**Crystals of space group R3m, Debye temperature, formation energy, elastic constant C11 and elastic constant C13 from calculation**

Listed are 11 crystals of space group R3m with their Debye temperature, formation energy, elastic constant C11 and elastic constant C13, as calculated with PET-OMat-S in UPET.

| crystal | elastic Debye temperature (K) | formation energy (eV/atom) | C11 (GPa) | C13 (GPa) |
|---|---|---|---|---|
| Ti6VC2N5 | 864 | -1.4245 | 476.61 | 164.9 |
| Y3Sc3InN7 | 622 | -1.5340 | 328.68 | 80.3 |
| Y5Ga2N7 | 351 | -1.1168 | 168.76 | 71.4 |
| InBSbN | 339 | 0.0960 | 158.02 | 35.9 |
| Al2AsP | 445 | -0.5459 | 138.36 | 37.0 |
| Al7As6P | 401 | -0.4973 | 131.06 | 34.0 |
| Ga2AsP | 359 | -0.3660 | 128.87 | 29.4 |
| Al4SbAs2P | 366 | -0.3897 | 114.34 | 33.9 |
| In2AsP | 261 | -0.2246 | 96.47 | 27.5 |
| CuSnTeSe | 190 | -0.1637 | 77.53 | 46.0 |
| GaIn2BSb4 | 206 | 0.1938 | 68.42 | 27.1 |

A higher Debye temperature tends to go with a lower formation energy. Al7As6P departs from this: its Debye temperature is higher than that of Y5Ga2N7 (401 K against 351 K), yet its formation energy is higher (-0.4973 eV/atom against -1.1168 eV/atom). The series Al2AsP 445 K, Ga2AsP 359 K, In2AsP 261 K, differing by one element down a group, shows a Debye temperature falling at every step.